Below you will find band gaps of 13 crystals that contain selenium. The numbers come from GLLB-SC calculations run in GPAW 26.7.0. All structures used here come from an earlier relaxation with r2SCAN. The mean atomic mass column is worked out from the formula and is not an output of the calculations.

```
crystal,structure,mean atomic mass (u),band gap (eV)
Cd4HgSe5,P6_3mc,104.5,0.75
ZnCd3Te2Se2,Amm2,102.0,1.07
ZnCd6HgSe8,P1,98.3,1.16
ZnCd3Te3Se,Amm2,108.0,1.27
InCuGeSe4,I-4,81.0,1.72
ZnSe,zinc blende,72.2,2.29
MgHfSe3,R-3,87.9,2.38
Al2GaInSe6,Cm,71.2,2.49
Mg5PbTeSe4S,Cm,67.0,2.91
MgZn3SeS3,P3m1,49.4,2.94
Mg3Zn3SeS5,P3m1,42.4,3.33
CaMg2CdSe4,Cm,64.6,3.70
Mg3ZnSe2S2,Cm,45.0,4.14
```

Sorting by band gap mostly sorts by mean atomic mass in reverse: crystals with a larger band gap generally show a lower mean atomic mass. Compare ZnCd3Te3Se with ZnCd3Te2Se2: ZnCd3Te3Se has the larger band gap, 1.27 eV against 1.07 eV, and still its mean atomic mass is higher, 108.0 u against 102.0 u. Of all the crystals listed, Mg3ZnSe2S2 has the largest band gap (4.14 eV) and Cd4HgSe5 the smallest (0.75 eV). Taking the 6 crystals that contain magnesium as one group, their mean band gap is 3.23 eV, while the rest of the table averages 1.54 eV.

Keep in mind that these calculations cannot show whether all of these crystals can be made. Some of them exist only on paper.